The table below lists the band gap and volume per atom of 12 crystals that contain arsenic, all calculated with PBE+D4 in CP2K.

```
crystal       structure  band gap (eV)  volume per atom (Å³)
Cu2AuAsSe2S2       Cmm2           0.00                 21.11
In4As2PN            I-4           0.00                 24.20
As2Te2O             R3m           0.00                 21.27
Cu2AuAsS4         P-42m           0.00                 19.53
Ca2Cd2AsPCl2       Pmm2           0.15                 27.82
In3AsP2            Imm2           0.18                 26.73
GaBAs2              R3m           0.27                 18.16
AlGa2SbAs2        I-4m2           0.32                 24.82
NaLi2As         Heusler           1.09                 16.30
AlGa2As2P          Imm2           1.11                 22.01
AlGa2As2P         I-4m2           1.29                 21.98
Al2GaAs3           Imm2           1.43                 22.93
```

There is no obvious link between volume per atom and band gap among these crystals. Splitting the table, the 5 entries that contain phosphorus come out at a mean volume per atom of 24.55 Å³, compared with 20.59 Å³ for the remainder. The table spans volume per atom values from 16.30 Å³ for NaLi2As up to 27.82 Å³ for Ca2Cd2AsPCl2. Band gaps from PBE+D4 usually come out smaller than measured ones. These calculations do not tell us whether all of these crystals can actually be made, and some of them exist only on paper.